# Crystals of space group P3m1 that contain sulfur: band gap, effective electron mass and mean nearest-neighbour distance

Below you find the band gap, effective electron mass and mean nearest-neighbour distance of 7 crystals of space group P3m1 that contain sulfur. None of these values were measured. They were calculated with PBEsol in VASP 6.6.1. The mean atomic mass was not computed by the program. It is simply worked out from the formula.

| crystal | mean atomic mass (u) | band gap (eV) | electron mass (mₑ) | mean nearest-neighbour distance (Å) |
|---|---|---|---|---|
| ScAgS2 | 54.2 | 1.3 | 0.816 | 2.48 |
| Mg5Hg3SeS7 | 64.2 | 0.6 | 0.135 | 2.48 |
| Mg3Zn3Se5S | 58.0 | 1.7 | 0.155 | 2.46 |
| Mg8SeS7 | 31.1 | 2.7 | 0.246 | 2.45 |
| MgS | 28.2 | 3.3 | 0.254 | 2.45 |
| Zn2CdS3 | 56.6 | 1.4 | 0.151 | 2.35 |
| BePbS2 | 70.1 | 0.6 | 0.473 | 2.29 |

- Some crystals contain magnesium. There are 4 of them. On average, their band gap is 2.1 eV. For the others, the average is 1.1 eV.
- A pattern appears when we sort by mean atomic mass. As the mean atomic mass becomes higher, the band gap mostly becomes smaller. Some crystals may break the pattern.
- Not every crystal follows this trend. Compare Mg3Zn3Se5S with ScAgS2. Mg3Zn3Se5S has the higher mean atomic mass of the two, 58.0 u against 54.2 u. Yet its band gap is larger, 1.7 eV against 1.3 eV.

The method PBEsol usually underestimates band gaps. That is, its band gaps are usually smaller than measured ones.